**Lattice parameter b, lattice parameter c, mean nearest-neighbour distance and band gap across crystals of space group Cmm2**

The table below lists 6 crystals of space group Cmm2 with their lattice parameter b, lattice parameter c, mean nearest-neighbour distance and band gap, all calculated with rVV10 in the unnamed code.

```
crystal	b (Å)	c (Å)	mean nearest-neighbour distance (Å)	band gap (eV)
CdSn5Se6	22.306	4.10	2.8988	0.00
CdSn5S6	21.539	4.06	2.6935	0.17
CdSn5O6	16.397	4.82	2.2301	0.00
Ba3Ti2SnO9	17.239	4.18	2.1324	2.33
Ba3HfTi2O9	17.271	4.20	2.1320	2.19
Ba3ZrTi2O9	17.289	4.22	2.1314	2.14
```

There is a tendency for the mean nearest-neighbour distance to be smaller where the band gap is larger. An exception to this is Ba3Ti2SnO9 compared with Ba3ZrTi2O9. Its band gap is larger (2.33 eV against 2.14 eV), and still its mean nearest-neighbour distance (2.1324 Å) is larger than that of Ba3ZrTi2O9 (2.1314 Å). The mean nearest-neighbour distance ranges from 2.1314 Å for Ba3ZrTi2O9 up to 2.8988 Å for CdSn5Se6.